This table holds calculated outward shift of the neighbours, density of states near the Fermi level and maximum shift of a host atom for 15 germanium vacancies. The method was GFN1-xTB, and the program was tblite.

<table>
<tr><th>crystal</th><th>crystal structure</th><th>defect</th><th>mean outward shift of neighbours (Å)</th><th>DOS within 0.4 eV of the Fermi level (states/eV per atom)</th><th>max. shift of a host atom (Å)</th></tr>
<tr><td>Ge9Sn</td><td>R3m</td><td>Ge vacancy (site 2 of 9), cell of 29 atoms</td><td>-0.540</td><td>0.3</td><td>2.140</td></tr>
<tr><td>Ge7Pb</td><td>P3m1</td><td>Ge vacancy (site 2 of 7), cell of 31 atoms</td><td>-0.116</td><td>0.3</td><td>0.133</td></tr>
<tr><td>Si4Ge3Sn</td><td>P3m1</td><td>Ge vacancy (next to 4 Ge), cell of 31 atoms</td><td>-0.131</td><td>0.3</td><td>0.143</td></tr>
<tr><td>Ge</td><td>I4_1/amd</td><td>Ge vacancy, +0.5% biaxial strain in the (001) plane, cell of 31 atoms</td><td>-0.128</td><td>0.3</td><td>0.133</td></tr>
<tr><td>Ge5C</td><td>C2/m</td><td>Ge vacancy (site 4 of 5), cell of 23 atoms</td><td>-0.203</td><td>0.3</td><td>0.631</td></tr>
<tr><td>Si2Ge5Sn</td><td>P3m1</td><td>Ge vacancy (site 4 of 5), cell of 31 atoms</td><td>-0.131</td><td>0.3</td><td>0.198</td></tr>
<tr><td>Si3Ge6Sn</td><td>R3m</td><td>Ge vacancy (site 4 of 6), cell of 29 atoms</td><td>-0.114</td><td>0.3</td><td>0.159</td></tr>
<tr><td>Si6Ge5C</td><td>P3m1</td><td>Ge vacancy (site 1 of 5), cell of 35 atoms</td><td>-0.508</td><td>0.3</td><td>0.562</td></tr>
<tr><td>SiGe7</td><td>Cm</td><td>Ge vacancy (site 6 of 7), cell of 31 atoms</td><td>-0.057</td><td>0.3</td><td>0.181</td></tr>
<tr><td>Si4Ge11C</td><td>Pm</td><td>Ge vacancy (site 7 of 11), cell of 31 atoms</td><td>-0.024</td><td>0.2</td><td>0.113</td></tr>
<tr><td>Si3Ge2SnC2</td><td>P3m1</td><td>Ge vacancy (site 1 of 2), cell of 31 atoms</td><td>-0.560</td><td>0.2</td><td>0.637</td></tr>
<tr><td>Si2Ge3C3</td><td>P3m1</td><td>Ge vacancy (site 2 of 3), cell of 31 atoms</td><td>-0.402</td><td>0.2</td><td>0.491</td></tr>
<tr><td>Si3Ge3SnC</td><td>R3m</td><td>Ge vacancy (site 3 of 3), cell of 31 atoms</td><td>-0.104</td><td>0.2</td><td>0.374</td></tr>
<tr><td>Ge3C</td><td>P-4m2</td><td>Ge vacancy (next to 4 Ge), cell of 31 atoms</td><td>-0.227</td><td>0.1</td><td>0.361</td></tr>
<tr><td>Si3GeSnC3</td><td>P3m1</td><td>Ge vacancy, −1.5% biaxial strain in the (0001) plane, cell of 31 atoms</td><td>-0.403</td><td>0.1</td><td>0.440</td></tr>
</table>

At the ends of the maximum shift of a host atom range stand the Ge vacancy in Si4Ge11C, with 0.113 Å, and the Ge vacancy in Ge9Sn, with 2.140 Å. Broadly, maximum shift of a host atom falls as outward shift of the neighbours rises. An exception is the Ge vacancy in Si3Ge3SnC. Its outward shift of the neighbours, -0.104 Å, is larger than that of the Ge vacancy in Si4Ge3Sn, -0.131 Å, but its maximum shift of a host atom, 0.374 Å, is larger than the 0.143 Å of the Ge vacancy in Si4Ge3Sn.